# Volume per atom and net spin moment per atom for a set of crystals of three elements

The table below lists the volume per atom and net spin moment per atom of 14 crystals of three elements, calculated with PBE+U in VASP 6.6.1.

\begin{tabular}{lrr}
\hline
crystal & volume per atom (Å³) & net moment per atom (μB) \\
\hline
Gd2In8Fe (P4/mmm) & 24.1 & 1.2 \\
Ni2SiO5 (Cmc2\_1) & 11.7 & 0.2 \\
SrV6O16 (Amm2) & 11.7 & 0.0 \\
Gd6CdPd7 (R-3) & 22.1 & 3.1 \\
EuGaAg2 (Pnma) & 22.9 & 1.8 \\
Gd2Zn3Ir (P6\_3/mmc) & 19.0 & 2.5 \\
CrCdO3 (Pnma) & 13.7 & 0.4 \\
Eu2FeC4 (Ibam) & 15.4 & 1.8 \\
CaNi4O7 (C2/c) & 13.2 & 0.0 \\
AlCo2O4 (Imma) & 9.7 & 0.0 \\
LiFe11O17 (Cm) & 13.0 & 0.5 \\
Eu3Au7B2 (P6\_3/mmc) & 19.9 & 1.8 \\
CaCrF5 (C2/c) & 14.8 & 0.0 \\
Eu2Ga5Ni12 (R-3m) & 13.9 & 0.7 \\
\hline
\end{tabular}

Separating the 3 crystals that contain gadolinium from the remainder gives mean values of the net spin moment per atom of 2.3 μB and 0.7 μB, respectively. In most cases, a larger net spin moment per atom is accompanied by a larger volume per atom. Gd2Zn3Ir departs from this tendency: its net spin moment per atom is larger than that of Gd2In8Fe (2.5 μB against 1.2 μB), yet its volume per atom is smaller (19.0 Å³ against 24.1 Å³). A further exception is found for LiFe11O17 and CaCrF5. Although LiFe11O17 has the larger net spin moment per atom (0.5 μB against 0.0 μB), its volume per atom of 13.0 Å³ is smaller than that of CaCrF5, which is 14.8 Å³.